Change in volume per atom and substitution energy for point defects in crystals that contain silicon

Calculated change in volume per atom and substitution energy of 8 point defects in crystals that contain silicon are given below. Method: PBEsol. Program: unnamed code.

```
crystal  crystal structure                      defect  change in volume (%)  substitution energy (eV)
MgSiO3                 R-3  Ga-doped, cell of 40 atoms                 1.944                       5.1
CoSi2             fluorite  Re-doped, cell of 24 atoms                 1.448                       1.0
SiC            zinc blende  Mg-doped, cell of 54 atoms                 1.268                       4.4
VSiC2                 P3m1  Ga-doped, cell of 48 atoms                 0.721                       1.3
Ta5Si3              I4/mcm  Al-doped, cell of 32 atoms                 0.632                       0.8
TiSi2               P6_222  Nb-doped, cell of 27 atoms                 0.494                      -0.1
UOs2Si2             I4/mmm  As-doped, cell of 40 atoms                 0.319                       0.8
TaSi4C5               P3m1  Ga-doped, cell of 40 atoms                -0.867                      -0.1
```

The table shows a tendency toward a larger change in volume per atom in crystals with a higher substitution energy. Compare Mg-doped SiC and Re-doped CoSi2: substitution energy 4.4 eV against 1.0 eV, change in volume per atom 1.268 % against 1.448 %. Here the higher substitution energy comes with a change in volume per atom that is smaller.

Defect energies are for neutral defects, with atoms exchanged with the pure elements.